**Calculated density of states near the Fermi level and volume per atom of crystals of space group Fmm2**

This table covers 15 crystals of space group Fmm2. Its columns give the density of states near the Fermi level and volume per atom, computed with PBEsol using Quantum ESPRESSO.

```json
[
  {"crystal": "Ag2AuSn3", "DOS within 0.2 eV of the Fermi level (states/eV per atom)": 0.349, "volume per atom (Å³)": 21.07},
  {"crystal": "Al3InAu2", "DOS within 0.2 eV of the Fermi level (states/eV per atom)": 0.354, "volume per atom (Å³)": 18.24},
  {"crystal": "CuPd5As2P2", "DOS within 0.2 eV of the Fermi level (states/eV per atom)": 0.605, "volume per atom (Å³)": 17.44},
  {"crystal": "Al3InPd2", "DOS within 0.2 eV of the Fermi level (states/eV per atom)": 0.405, "volume per atom (Å³)": 16.89},
  {"crystal": "Nb3W2Mo2", "DOS within 0.2 eV of the Fermi level (states/eV per atom)": 0.648, "volume per atom (Å³)": 16.26},
  {"crystal": "TaWMo", "DOS within 0.2 eV of the Fermi level (states/eV per atom)": 0.473, "volume per atom (Å³)": 16.09},
  {"crystal": "NbW2Mo2", "DOS within 0.2 eV of the Fermi level (states/eV per atom)": 0.478, "volume per atom (Å³)": 15.82},
  {"crystal": "Al3InCu2", "DOS within 0.2 eV of the Fermi level (states/eV per atom)": 0.347, "volume per atom (Å³)": 15.61},
  {"crystal": "Al3InNi2", "DOS within 0.2 eV of the Fermi level (states/eV per atom)": 0.435, "volume per atom (Å³)": 14.78},
  {"crystal": "Ru", "DOS within 0.2 eV of the Fermi level (states/eV per atom)": 0.766, "volume per atom (Å³)": 13.45},
  {"crystal": "Ni3IrRu4", "DOS within 0.2 eV of the Fermi level (states/eV per atom)": 1.253, "volume per atom (Å³)": 12.45},
  {"crystal": "MnFe2Co2", "DOS within 0.2 eV of the Fermi level (states/eV per atom)": 1.252, "volume per atom (Å³)": 10.85},
  {"crystal": "WMo3N4", "DOS within 0.2 eV of the Fermi level (states/eV per atom)": 0.547, "volume per atom (Å³)": 9.93},
  {"crystal": "FeCoNi2B2", "DOS within 0.2 eV of the Fermi level (states/eV per atom)": 0.912, "volume per atom (Å³)": 8.52},
  {"crystal": "FeCo2NiB2", "DOS within 0.2 eV of the Fermi level (states/eV per atom)": 1.017, "volume per atom (Å³)": 8.51}
]
```

In the table, Ni3IrRu4 has the highest density of states near the Fermi level. That value is 1.253 states/eV per atom. At the other end sits Al3InCu2, with 0.347 states/eV per atom. The density of states near the Fermi level and the volume per atom tend to go opposite ways. A higher density of states near the Fermi level usually comes with a smaller volume per atom. There can be exceptions. Compare CuPd5As2P2 with Al3InCu2. The density of states near the Fermi level is 0.605 states/eV per atom for CuPd5As2P2 and 0.347 states/eV per atom for Al3InCu2. The volume per atom is 17.44 Å³ for CuPd5As2P2 and 15.61 Å³ for Al3InCu2. So here the trend breaks, since the volume per atom of CuPd5As2P2 is larger. Ag2AuSn3 and Al3InCu2 almost match in density of states near the Fermi level: 0.349 states/eV per atom against 0.347 states/eV per atom. In volume per atom they differ clearly: 21.07 Å³ against 15.61 Å³.